# Maximum atomic spin moment and change in volume per atom calculated for point defects in crystals that contain zinc

The values in the table were obtained from r2SCAN calculations in VASP and cover the maximum atomic spin moment and change in volume per atom of 11 point defects in crystals that contain zinc.

```
crystal,crystal structure,defect,max. spin moment of an atom (μB),change in volume (%)
ZnCdTe2,P3m1,11.1% In,0.2,0.9
Zn3SeS2,Cm,8.33% Sb,0.2,2.3
ZnCdO2,R3m,7.14% P,0.3,3.6
Mg2Zn3O5,Cm,16.7% Au,0.4,2.0
ZnS,zinc blende,"Si-doped, cell of 32 atoms",0.4,1.2
Mg4Zn3O7,R3m,4.76% N,0.4,0.4
ZnSiO3,R3m,4.76% N,0.6,0.2
Zn3MoN4,Pmn2_1,"O-doped, cell of 32 atoms",0.7,0.3
MgZnO2,Cm,11.1% Cu,0.7,-0.1
ZnF2,rutile,"Cu-doped, cell of 24 atoms",0.8,-0.3
Zn2CdO3,Cm,12.5% Mn,4.4,0.9
```

A mean maximum atomic spin moment of 1.6 μB was found for the 3 crystals that contain cadmium, and one of 0.5 μB for all others. On the whole, the maximum atomic spin moment was smaller where the change in volume per atom was larger, although the tendency was not strict. The tendency did not hold for Zn2CdO3 with 12.5% Mn and ZnSiO3 with 4.76% N. Although the change in volume per atom of Zn2CdO3 with 12.5% Mn was larger (0.9 %, compared with 0.2 %), its maximum atomic spin moment came out larger (4.4 μB, compared with 0.6 μB).